Maximum atomic spin moments of 12 crystals of space group P3m1, from PBE calculations in GPAW 26.7.0. Crystal structures relaxed with PBEsol before these calculations. Mean atomic mass comes from the formula alone.

```
crystal     max. spin moment of an atom (μB)  mean atomic mass (u)
Mn2PCl                                   3.6                    44
Mn2PBr                                   3.8                    55
Mn2SeS                                   4.2                    55
TiCo3Cu4                                 1.6                    60
Ce2LuYO6                                 0.8                    64
Mn2PI                                    3.8                    67
Zr2Ta3CrN6                               2.2                    72
TiTaNb2Co8                               0.6                    74
MnHgS2                                   4.2                    80
MnCd3As2I2                               4.1                    99
Al3CoPt4                                 1.2                   115
FePb2TeSe2                               3.0                   126
```

For the 6 crystals that contain manganese, the mean maximum atomic spin moment is 4.0 μB, compared with 1.6 μB for the rest. Between maximum atomic spin moment and mean atomic mass there is no clear trend in these data.